### Effective electron mass, effective hole mass and minimum direct gap for a set of crystals that contain gallium

We calculated the effective electron mass, effective hole mass and minimum direct gap of 11 crystals that contain gallium with r2SCAN+rVV10 in VASP 6.6.1 and give the results in the table. Before these calculations, the structures had been relaxed with r2SCAN.

| crystal | structure | electron mass (mₑ) | hole mass (mₑ) | minimum direct gap (eV) |
|---|---|---|---|---|
| GaB4N5 | R3m | 0.488 | 0.9 | 3.382 |
| Al5GaAs3P3 | P3m1 | 0.334 | 0.3 | 1.962 |
| Al2Ga6AsP7 | P3m1 | 0.296 | 0.3 | 1.688 |
| Al2Ga3N5 | R3m | 0.229 | 0.6 | 2.751 |
| Ga3AlN4 | Cm | 0.218 | 0.5 | 2.860 |
| Ga2In2Te3Se | Fmm2 | 0.197 | 0.3 | 0.691 |
| ZnGa4CdSe8 | C2 | 0.164 | 0.4 | 1.891 |
| Ga3In2P5 | R3m | 0.154 | 0.2 | 1.178 |
| GaInCdTe4 | P222 | 0.136 | 0.3 | 0.974 |
| Ga2CuAuS4 | I-4 | 0.126 | 0.4 | 0.785 |
| Al2Ga3InAs6 | P3m1 | 0.092 | 0.2 | 0.724 |

The effective electron mass and the minimum direct gap tend to go together. A larger effective electron mass usually comes with a larger minimum direct gap. Compare Ga2In2Te3Se and GaInCdTe4: the effective electron mass is 0.197 mₑ for Ga2In2Te3Se and 0.136 mₑ for GaInCdTe4, while the minimum direct gap is 0.691 eV and 0.974 eV. So here the larger effective electron mass goes with the smaller minimum direct gap. The minimum direct gap ranges from 0.691 eV for Ga2In2Te3Se up to 3.382 eV for GaB4N5. Taking only the 3 crystals that contain nitrogen, the mean minimum direct gap comes to 2.998 eV, against 1.237 eV for the remaining ones.